For 15 crystals of four elements, the Debye temperature, mean nearest-neighbour distance and shear modulus given here were obtained from PET-OMat-S calculations carried out with UPET.

| crystal | structure | elastic Debye temperature (K) | mean nearest-neighbour distance (Å) | shear modulus (GPa) |
|---|---|---|---|---|
| AlGa3P2N2 | Cmm2 | 512.3 | 2.091 | 64.94 |
| InTlCu2S4 | I-4 | 248.6 | 2.381 | 23.52 |
| HfZnGa2N4 | I-42m | 432.4 | 2.005 | 65.85 |
| BaSiBH | P3m1 | 449.2 | 1.800 | 54.90 |
| Si8Ge2SnC | Cm | 468.5 | 2.252 | 51.38 |
| W2Mo2Si7Ge | P4mm | 590.6 | 2.612 | 154.42 |
| ZnSiSbAs | Pc | 296.1 | 2.472 | 32.99 |
| YScAl2N4 | Pm | 516.6 | 1.967 | 50.77 |
| Al2Ga2Sb3P | Cmm2 | 289.2 | 2.539 | 31.01 |
| Zn4Be2Se3S3 | Cm | 353.4 | 2.265 | 35.64 |
| AlCdSbSe | R3m | 224.8 | 2.579 | 20.77 |
| Co2Pt2SiGe | Pm | 276.9 | 2.377 | 48.33 |
| Al5InAs2N4 | Cm | 439.0 | 2.041 | 44.28 |
| CoNi2Si2Ge | Pm | 430.2 | 2.351 | 61.05 |
| Fe2CoNi4Pt | Pmmm | 437.2 | 2.500 | 95.43 |

In general, a higher Debye temperature goes along with a higher shear modulus in this set. YScAl2N4 and HfZnGa2N4 go against this: YScAl2N4 has the higher Debye temperature of the two (516.6 K against 432.4 K), yet its shear modulus is lower (50.77 GPa against 65.85 GPa). The Debye temperature is highest for W2Mo2Si7Ge, at 590.6 K, and lowest for AlCdSbSe, at 224.8 K. Averaged over the 3 entries that contain antimony, the Debye temperature is 270.0 K, compared with 429.6 K for the rest.